Calculated mean nearest-neighbour distance and maximum zone-centre phonon frequency without LO shift for crystals that contain copper

Here we look at 9 crystals that contain copper. Their mean nearest-neighbour distance and maximum zone-centre phonon frequency without LO shift were calculated with PBE in GPAW 26.7.0 and are given in the table.

```json
[
  {"crystal": "Cu2S", "structure": "Pn-3m", "mean nearest-neighbour distance (Å)": 2.1552, "max. phonon at Γ, no LO shift (cm⁻¹)": 419.49},
  {"crystal": "Al6CuPt2", "structure": "P-3m1", "mean nearest-neighbour distance (Å)": 2.5458, "max. phonon at Γ, no LO shift (cm⁻¹)": 289.57},
  {"crystal": "GaCuAsCl", "structure": "Cc", "mean nearest-neighbour distance (Å)": 2.3522, "max. phonon at Γ, no LO shift (cm⁻¹)": 282.57},
  {"crystal": "AlCuPt", "structure": "half-Heusler", "mean nearest-neighbour distance (Å)": 2.5447, "max. phonon at Γ, no LO shift (cm⁻¹)": 256.80},
  {"crystal": "NiCu3", "structure": "Cu3Au type", "mean nearest-neighbour distance (Å)": 2.5487, "max. phonon at Γ, no LO shift (cm⁻¹)": 252.65},
  {"crystal": "InCuSe2", "structure": "P3m1", "mean nearest-neighbour distance (Å)": 2.5037, "max. phonon at Γ, no LO shift (cm⁻¹)": 211.15},
  {"crystal": "CuW", "structure": "CsCl type", "mean nearest-neighbour distance (Å)": 2.6300, "max. phonon at Γ, no LO shift (cm⁻¹)": 197.62},
  {"crystal": "ZnCu2", "structure": "I4/mmm", "mean nearest-neighbour distance (Å)": 2.5467, "max. phonon at Γ, no LO shift (cm⁻¹)": 186.86},
  {"crystal": "CuHg", "structure": "CsCl type", "mean nearest-neighbour distance (Å)": 2.8022, "max. phonon at Γ, no LO shift (cm⁻¹)": 126.05}
]
```

Cu2S has the highest maximum zone-centre phonon frequency without LO shift here, 419.49 cm⁻¹, while CuHg has the lowest maximum zone-centre phonon frequency without LO shift, 126.05 cm⁻¹. The mean nearest-neighbour distance and the maximum zone-centre phonon frequency without LO shift mostly move in opposite directions here. Al6CuPt2 and InCuSe2 go against this. Although Al6CuPt2 has the larger mean nearest-neighbour distance of the two, 2.5458 Å against 2.5037 Å, its maximum zone-centre phonon frequency without LO shift is higher, 289.57 cm⁻¹ against 211.15 cm⁻¹.